Below you'll find volume per atom, formation energy, maximum zone-centre phonon frequency without LO shift and density for 14 crystals of space group C2. These are calculated values. I used MACE with MACE-MPA-0.

```
crystal      volume per atom (Å³)  formation energy (eV/atom)  max. phonon at Γ, no LO shift (cm⁻¹)  density (g/cm³)
VZnAs                       14.64                      -0.055                                 229.5            7.231
ZrPtSi2Ge2                  16.68                      -0.235                                 238.5            8.095
HfNbSi2Ge2                  16.16                      -0.431                                 309.2            8.098
ZrNbSi2Ge2                  16.34                      -0.456                                 327.2            6.529
ZrTaSi2Ge2                  16.19                      -0.402                                 328.0            8.096
AlCuSb2P2                   21.66                       0.030                                 331.5            5.059
TiNbSi2Ge2                  15.30                      -0.468                                 351.6            6.190
AlGa2As2P                   22.58                      -0.431                                 390.1            4.255
K6TaNbS16                   26.75                      -0.813                                 491.9            2.642
Li3Cu5O4                    12.94                      -1.002                                 718.0            4.305
MgCdAs2O7                   13.50                      -1.683                                 866.0            4.456
Y3Sc3Ta2O14                 12.85                      -3.489                                 895.6            5.799
Li6HS2I                     18.40                      -1.026                                 937.6            2.109
CdSi2GeO7                   11.28                      -2.276                                 993.3            4.728
```

VZnAs has the lowest maximum zone-centre phonon frequency without LO shift here, 229.5 cm⁻¹. At the other end is CdSi2GeO7, with 993.3 cm⁻¹. Crystals with a higher maximum zone-centre phonon frequency without LO shift mostly have a lower formation energy. It's a tendency, not a rule. HfNbSi2Ge2 and AlCuSb2P2 are a counterexample. With 331.5 cm⁻¹ against 309.2 cm⁻¹, AlCuSb2P2 has the higher maximum zone-centre phonon frequency without LO shift. But its formation energy is higher: 0.030 eV/atom, against -0.431 eV/atom for HfNbSi2Ge2. Look at TiNbSi2Ge2 351.6 cm⁻¹, ZrNbSi2Ge2 327.2 cm⁻¹, HfNbSi2Ge2 309.2 cm⁻¹. One element goes down its group, and the maximum zone-centre phonon frequency without LO shift goes down every time.